For 13 crystals that contain zirconium, we calculated the bulk modulus, longitudinal speed of sound and volume per atom with PET-OMAD-S as implemented in UPET 0.3.1. The column for mean atomic mass is derived from the formula, not from the calculations.

```
crystal            bulk modulus (GPa)  longitudinal speed of sound (km/s)  mean atomic mass (u)  volume per atom (Å³)
Zr3TiO8 (C222)                  179.9                               7.021                 37.46                 13.44
ZrTiCu2 (Amm2)                  122.9                               4.674                 66.55                 15.41
YZrB4 (Pmmm)                    192.2                               8.713                 37.23                 10.88
ZrHf2Si3N8 (P1)                 150.0                               6.093                 46.04                 11.59
ZrTiSiGe (Pmmm)                 120.0                               5.278                 59.95                 16.49
ZrMoCN (R3m)                    259.4                               7.509                 53.30                 11.02
ZrHfTiN3 (I4mm)                 249.4                               7.012                 59.93                 10.93
Zr3HfC3N (R3m)                  226.3                               7.170                 62.78                 12.37
Zr2NbCN2 (P3m1)                 247.3                               7.658                 52.56                 11.59
Zr3HfCN3 (Pm-3m)                235.9                               6.987                 63.27                 11.90
ZrSiGeC (R3m)                   110.0                               5.448                 50.99                 18.33
ZrSiCN (P4/mmm)                 191.4                               8.274                 36.33                 11.00
SrZrAl2Ge2 (Imm2)                76.3                               4.792                 63.01                 20.68
```

A higher longitudinal speed of sound generally goes with a smaller volume per atom, although not in every case. A departure from this pattern appears for Zr2NbCN2 and ZrHfTiN3. The longitudinal speed of sound is higher for Zr2NbCN2 (7.658 km/s) than for ZrHfTiN3 (7.012 km/s), yet the volume per atom is larger for Zr2NbCN2 (11.59 Å³) than for ZrHfTiN3 (10.93 Å³). Of all crystals listed, YZrB4 has the highest longitudinal speed of sound (8.713 km/s), while ZrTiCu2 has the lowest longitudinal speed of sound (4.674 km/s).